### Density, formation energy and maximum atomic spin moment across crystals that contain iron

Using the unnamed code with PBE, we computed the density, formation energy and maximum atomic spin moment of 14 crystals that contain iron. The table summarizes the results.

| crystal | structure | density (g/cm³) | formation energy (eV/atom) | max. spin moment of an atom (μB) |
|---|---|---|---|---|
| SrHfFe2O6 | P4/mmm | 7.4 | −1.9154 | 1.882 |
| MnFeCoNi2 | Pc | 8.2 | 0.0484 | 3.019 |
| FeCoB2 | Pbcm | 7.2 | −0.3603 | 1.019 |
| Fe2CoNiB4 | Pm | 7.2 | −0.3552 | 0.850 |
| Mn2FeO3 | P-3m1 | 5.6 | −1.1164 | 4.021 |
| FeAuTeO | Cmme | 8.5 | −0.2969 | 3.168 |
| AlFe6BiN2 | Fm-3m | 8.4 | 0.0406 | 1.829 |
| La2FeBiO6 | R-3 | 7.1 | −2.2220 | 3.772 |
| Fe2Ni2Mo | C2/m | 8.9 | 0.0588 | 2.315 |
| MnFeCo2Ni2Pt2 | P4/mmm | 12.1 | −0.1132 | 3.232 |
| KFeTe2 | C2/c | 4.3 | −0.4720 | 2.891 |
| MnFeC2O6 | R-3 | 3.7 | −1.3118 | 4.223 |
| Fe5Co2Pt3 | P4/mmm | 12.5 | −0.1287 | 3.048 |
| Fe3Co2Pt | P2/m | 10.7 | −0.0687 | 2.869 |

As the density rises, the formation energy mostly rises too, though not in every case. Despite a density of 12.5 g/cm³, higher than the 8.2 g/cm³ of MnFeCoNi2, Fe5Co2Pt3 has a formation energy of −0.1287 eV/atom, which is lower than the 0.0484 eV/atom of MnFeCoNi2. PBE usually gives volumes slightly larger than measured, and so densities slightly too low.